# Table of volume per atom and bulk modulus for crystals that contain aluminium

For 6 crystals that contain aluminium, I calculated the volume per atom and bulk modulus with HSE06 as implemented in the unnamed code. The results are collected in the following table.

| crystal | structure | volume per atom (Å³) | bulk modulus (GPa) |
|---|---|---|---|
| Al4Sb3As | Pm-3m | 22.048 | 73.15 |
| Al2SbAs | P4/mmm | 20.791 | 77.07 |
| Al4SbAs3 | Pm-3m | 19.485 | 85.25 |
| Al2Co | antifluorite | 14.558 | 128.58 |
| Sc4AlInN6 | Cmmm | 11.081 | 215.22 |
| Sc2AlN3 | I4/mmm | 10.419 | 222.61 |

The order of the crystals by volume per atom is the exact reverse of their order by bulk modulus. The bulk modulus ranges from 73.15 GPa for Al4Sb3As to 222.61 GPa for Sc2AlN3.